Table of minimum direct gap and effective hole mass for crystals of three elements

Listed here are 9 crystals of three elements with their minimum direct gap and effective hole mass. The values come from calculations with r2SCAN, run in the unnamed plane-wave code.

| crystal | minimum direct gap (eV) | hole mass (mₑ) |
|---|---|---|
| TiSnO3 (P2_1/m) | 2.478 | 1.264 |
| CaSiAs2 (I-42d) | 1.792 | 0.320 |
| Li9Bi2Sb (Immm) | 0.957 | 0.256 |
| AlIn3N4 (Pm) | 0.729 | 0.278 |
| Si3GeO8 (P2/m) | 4.887 | 1.262 |
| MgHgS2 (I-42d) | 1.697 | 0.571 |
| Si3SnO8 (C2/m) | 4.323 | 1.337 |
| Zn3CdTe4 (P6_3mc) | 1.589 | 0.266 |
| InAlN2 (Cm) | 1.619 | 0.459 |

Crystals with a larger minimum direct gap tend to have a larger effective hole mass as well. CaSiAs2 runs against this tendency: its minimum direct gap of 1.792 eV is larger than that of MgHgS2 (1.697 eV), yet its effective hole mass, 0.320 mₑ, is smaller than the 0.571 mₑ of MgHgS2.